## The density and mean nearest-neighbour distance of crystals that contain zirconium

Using SevenNet 0.13.0 with SevenNet-0, the density and mean nearest-neighbour distance were calculated for 10 crystals that contain zirconium, and the results are gathered in the table. The mean atomic mass is not a calculated result but follows directly from the chemical formula.

```
crystal	structure	density (g/cm³)	mean nearest-neighbour distance (Å)	mean atomic mass (u)
Zr3C	P6_322	6.2	2.3087	71.42
ZrHfMo2N4	Pmm2	9.7	2.2115	64.71
Zr2Hf2TiAlN6	C2	8.6	2.1512	58.19
SrZr2PbO6	I-42m	6.6	2.2254	57.33
ZrTaNbO6	P3m1	7.9	2.1322	51.23
SrLiLaZr3O9	P3m1	4.9	2.1233	43.41
ZrNF	half-Heusler	5.8	2.2641	41.41
ZrHfTi2O8	I-4	6.3	1.9094	41.12
MgZrO3	Cm	4.4	2.0402	32.71
ZrSiO4	P-42_1m	4.8	1.8465	30.55
```

The mean nearest-neighbour distance and the mean atomic mass tend to rise together, with a larger mean nearest-neighbour distance generally accompanied by a higher mean atomic mass. ZrNF does not fit this tendency: its mean nearest-neighbour distance is larger than that of Zr2Hf2TiAlN6 (2.2641 Å against 2.1512 Å), yet its mean atomic mass is lower (41.41 u against 58.19 u). The largest mean nearest-neighbour distance in the table belongs to Zr3C (2.3087 Å), and the smallest to ZrSiO4 (1.8465 Å).